For this exercise we calculated the formation energy, density, effective hole mass and mean nearest-neighbour distance of 12 crystals that contain arsenic with PBE, using VASP, and collected the results in the table.

| crystal | formation energy (eV/atom) | density (g/cm³) | hole mass (mₑ) | mean nearest-neighbour distance (Å) |
|---|---|---|---|---|
| Cs3As (Fm-3m) | -0.213 | 4.31 | 0.795 | 3.897 |
| Tl9SbAs2S9 (P3m1) | -0.319 | 6.39 | 1.063 | 2.648 |
| Mg3As2 (Ia-3) | -0.630 | 3.06 | 0.305 | 2.633 |
| Al7Sb5As2 (R3m) | -0.227 | 3.97 | 0.173 | 2.603 |
| In8AsP7 (Cm) | -0.233 | 4.68 | 0.069 | 2.584 |
| Al2GaIn5As2P6 (Cm) | -0.305 | 4.30 | 0.138 | 2.489 |
| Al12SbAs8P3 (Cm) | -0.481 | 3.38 | 0.264 | 2.440 |
| Al3Ga3As4P2 (P-4m2) | -0.442 | 3.98 | 0.182 | 2.439 |
| Al3As2P (C222) | -0.530 | 3.21 | 0.265 | 2.427 |
| Al5SbAsP3 (P1) | -0.482 | 3.07 | 0.301 | 2.426 |
| Al6SbAsP4 (Cm) | -0.483 | 2.94 | 0.282 | 2.413 |
| Ba2TaAsO6 (Fm-3m) | -2.497 | 7.13 | 0.338 | 2.213 |

In most cases, the crystal with the higher formation energy also has the larger mean nearest-neighbour distance. The tendency does not hold for Al3Ga3As4P2 and Mg3As2. The formation energy of Al3Ga3As4P2 is higher, -0.442 eV/atom against -0.630 eV/atom, but its mean nearest-neighbour distance, 2.439 Å, is smaller than that of Mg3As2, 2.633 Å. The mean nearest-neighbour distance is largest for Cs3As, at 3.897 Å, and smallest for Ba2TaAsO6, at 2.213 Å.